The table lists the change in volume per atom and gap between filled and empty levels of 9 indium-doped crystals that contain phosphorus. I calculated all values with PBE in VASP 6.6.1.

| crystal | crystal structure | defect | change in volume (%) | gap between filled and empty levels (eV) |
|---|---|---|---|---|
| GaP | zinc blende | In-doped, cell of 32 atoms | 1.6 | 1.458 |
| Ga4As3P | P3m1 | In-doped, cell of 32 atoms | 1.5 | 0.279 |
| Mg2CdAsP | P3m1 | In-doped, cell of 30 atoms | 1.1 | 0.000 |
| Al3GaAs3P | R3m | In-doped, cell of 32 atoms | 1.4 | 1.189 |
| Al4AsP3 | R3m | In-doped, cell of 32 atoms | 1.5 | 1.397 |
| Al2GaP3 | Cm | In-doped, cell of 24 atoms | 2.0 | 1.601 |
| LiHgP | R3m | In-doped, +3% biaxial strain in the (111) plane, cell of 24 atoms | 0.5 | 0.000 |
| Zn2HgSn3P6 | P-4m2 | In-doped, cell of 24 atoms | −0.1 | 0.000 |
| Ga2BP3 | Pm | In-doped, cell of 24 atoms | 2.4 | 0.644 |

Crystals with a larger change in volume per atom mostly have a larger gap between filled and empty levels as well. In-doped Ga2BP3 does not follow this: its change in volume per atom is larger than that of In-doped GaP (2.4 % against 1.6 %), yet its gap between filled and empty levels is smaller (0.644 eV against 1.458 eV).